Density of states near the Fermi level, substitution energy and distance to the site's neighbours of tin-doped crystals

The following table gives the density of states near the Fermi level, substitution energy and distance to the site's neighbours of 10 tin-doped crystals. The values are results of PBEsol calculations carried out in the unnamed plane-wave code.

| crystal | crystal structure | defect | DOS within 0.4 eV of the Fermi level (states/eV per atom) | substitution energy (eV) | mean distance to neighbours (Å) |
|---|---|---|---|---|---|
| Mg2AlIn | P2/m | Sn-doped, cell of 32 atoms | 0.4 | -0.45 | 3.1810 |
| Zr3AlIn2 | P4/mmm | Sn-doped, cell of 24 atoms | 0.7 | -0.16 | 3.0240 |
| NiSb | NiAs type | Sn-doped, cell of 32 atoms | 0.5 | -0.14 | 2.6152 |
| Sc2BiP | P6_3/mmc | Sn-doped, cell of 32 atoms | 0.6 | 0.10 | 3.0354 |
| In2AsN | R3m | Sn-doped, cell of 28 atoms | 0.2 | 0.49 | 2.3612 |
| Al3Cu | P4/mmm | Sn-doped, cell of 32 atoms | 0.3 | 0.56 | 2.9347 |
| Al7Cu | P2/m | Sn-doped, cell of 32 atoms | 0.4 | 0.68 | 2.9271 |
| BaCu4As2 | R-3m | Sn-doped, cell of 28 atoms | 0.3 | 0.78 | 2.6420 |
| Al3Pt2 | P-3m1 | Sn-doped, −0.8% biaxial strain in the (0001) plane, cell of 45 atoms | 0.2 | 1.31 | 2.8687 |
| Ta2NbC3 | P-3m1 | Sn-doped, cell of 24 atoms | 0.3 | 5.66 | 2.2610 |

- Of the crystals in the table, Sn-doped Ta2NbC3 has the highest substitution energy, at 5.66 eV, and Sn-doped Mg2AlIn the lowest, at -0.45 eV.
- The substitution energy and the density of states near the Fermi level broadly run against each other: crystals whose substitution energy is higher mostly have a lower density of states near the Fermi level.
- A departure from this is found for Sn-doped Sc2BiP and Sn-doped Mg2AlIn. Although the substitution energy of Sn-doped Sc2BiP is higher (0.10 eV versus -0.45 eV), its density of states near the Fermi level is higher (0.6 states/eV per atom versus 0.4 states/eV per atom).

Defect energies are for neutral defects, with atoms exchanged with the pure elements.